For 9 point defects in crystals that contain rhodium I calculated the distance to the site's neighbours, change in volume per atom and density of states near the Fermi level with PBE, using GPAW 26.7.0. The results are in the table.

```
crystal     crystal structure                                            defect  mean distance to neighbours (Å)  change in volume (%)  DOS within 0.4 eV of the Fermi level (states/eV per atom)
Al6CoRh                 P-6m2                        Sn-doped, cell of 32 atoms                             2.57                 1.918                                                       0.28
RhSe2                    Pa-3                                          6.25% Sb                             2.61                 1.046                                                       0.63
Li2Ga4PtRh               R-3m    25% Pd, +2% biaxial strain in the (0001) plane                             2.71                 0.215                                                       0.30
Co2Rh                   P-6m2                                          12.5% Au                             2.77                 5.315                                                       1.11
Pt2Rh               CdI2 type  25% Pd, +1.5% biaxial strain in the (0001) plane                             2.79                 0.367                                                       1.67
Cd2Rh                  P4/mmm   25% Pd, −0.8% biaxial strain in the (001) plane                             2.82                 0.008                                                       0.32
Ti3Rh5                   Pbam                                          16.7% Hf                             2.84                 2.043                                                       0.54
ScRh3B                  Pm-3m                                            25% Ti                             2.86                -0.914                                                       0.48
Al4CuRh                  I422                        Cd-doped, cell of 24 atoms                             3.04                 1.587                                                       0.42
```

I see no clear relation between distance to the site's neighbours and change in volume per atom in this table. I get the largest distance to the site's neighbours for Cd-doped Al4CuRh, at 3.04 Å, and the smallest distance to the site's neighbours for Sn-doped Al6CoRh, at 2.57 Å.